Below you will find band gap and formation energy of 17 crystals that contain lithium. The numbers come from PBEsol calculations run in VASP 6.6.1. The mean atomic mass column is worked out from the formula and is not an output of the calculations.

```
crystal            band gap (eV)  formation energy (eV/atom)  mean atomic mass (u)
Li2BeSnS4 (I-4)              2.5                     -0.9692                  33.7
LiRu3Si2 (P6/mmm)            0.0                     -0.0576                  61.1
Li2La2Si3 (Cmcm)             0.0                     -0.6536                  53.7
NaLiAu2Se2 (P4mm)            0.0                     -0.4442                  97.0
LiMnBi2 (P4/nmm)             0.0                      0.0712                 120.0
LiTa2HO6 (R3)                3.5                     -2.2963                  46.6
LiTaSiO5 (C2/c)              3.8                     -2.8323                  37.0
Li2SnTe3 (Cm)                0.2                     -0.4714                  85.9
Li3NbTeS3 (R3m)              2.2                     -1.0013                  42.2
Li2PdBr4 (P4/mmm)            0.5                     -1.0313                  62.8
Li2GaInO4 (P2/m)             2.8                     -1.9071                  32.8
LiVF4 (I4_1md)               0.0                     -2.8956                  22.3
LiTa2AgO6 (R-3)              1.9                     -2.4000                  57.3
CsLiNb2Se6 (R32)             0.0                     -0.7282                  79.9
LiO (P-62m)                  1.9                     -1.4794                  11.5
Li4ZnAg2Ge (R3m)             0.0                     -0.2786                  47.7
LiCrTe2 (P-3m1)              0.0                     -0.4845                  78.5
```

In most cases a higher formation energy goes along with a higher mean atomic mass. Li2BeSnS4 goes against this: its formation energy is higher than that of LiTa2AgO6 (-0.9692 eV/atom against -2.4000 eV/atom), yet its mean atomic mass is lower (33.7 u against 57.3 u). Li4ZnAg2Ge and CsLiNb2Se6 do not follow the trend either. The formation energy of Li4ZnAg2Ge is higher (-0.2786 eV/atom versus -0.7282 eV/atom), while its mean atomic mass is lower (47.7 u versus 79.9 u for CsLiNb2Se6). Of all the crystals listed, LiMnBi2 has the highest formation energy (0.0712 eV/atom) and LiVF4 the lowest (-2.8956 eV/atom).